## The Poisson's ratio, shear modulus and formation energy of crystals that contain tellurium

For 18 crystals that contain tellurium, the Poisson's ratio, shear modulus and formation energy were calculated with r2SCAN+rVV10 using the unnamed plane-wave code, and the results are collected in the table below.

```
crystal     structure  Poisson's ratio  shear modulus (GPa)  formation energy (eV/atom)
In4TeSe2S        P3m1           0.2668                   15                      −0.600
SnPb3Te4        Pm-3m           0.2430                   28                      −0.435
Ga2TeSe        P6_3mc           0.2415                   18                      −0.513
MoTe2        P6_3/mmc           0.2004                   30                      −0.306
Sb2Te2S           R3m           0.3388                   13                      −0.161
LaBiTe2O       P4/nmm           0.3439                   19                      −1.738
Sn3PbTe4        Pm-3m           0.2297                   30                      −0.328
VTe2         P6_3/mmc           0.2624                   19                      −0.409
W3MoTe8         P-6m2           0.1873                   32                      −0.139
Ga3InTeSe3       P3m1           0.2473                   18                      −0.575
MoTeS             R3m           0.2327                   33                      −0.629
Mo2TeSeS2         R3m           0.2292                   35                      −0.757
Hf3Te5Se           R3           0.2006                   21                      −1.068
WTeSe          P6_3mc           0.1935                   36                      −0.320
Cd2TeSe          P3m1           0.3706                   13                      −0.597
WMoTe4          P-6m2           0.1911                   31                      −0.195
MoTe2       CdI2 type           0.2463                   23                      −0.116
Sc2Te2Se         R-3m           0.2207                   22                      −1.562
```

- SnPb3Te4 and Ga3InTeSe3 have nearly the same Poisson's ratio (0.2430 and 0.2473), yet their shear modulus differs clearly (28 GPa against 18 GPa).
- On the whole, the shear modulus is lower where the Poisson's ratio is higher.
- MoTeS departs from this tendency: its Poisson's ratio is higher than that of Hf3Te5Se (0.2327 against 0.2006), yet its shear modulus is higher (33 GPa against 21 GPa).
- A further exception is found for Mo2TeSeS2 and MoTe2 (P6_3/mmc). Although Mo2TeSeS2 has the higher Poisson's ratio (0.2292 against 0.2004), its shear modulus of 35 GPa is higher than that of MoTe2 (P6_3/mmc), which is 30 GPa.
- Separating the 3 crystals that contain tungsten from the remainder gives mean values of the shear modulus of 33 GPa and 22 GPa, respectively.

Whether each of these crystals can actually be prepared is not determined by calculations of this type, and several exist only on paper.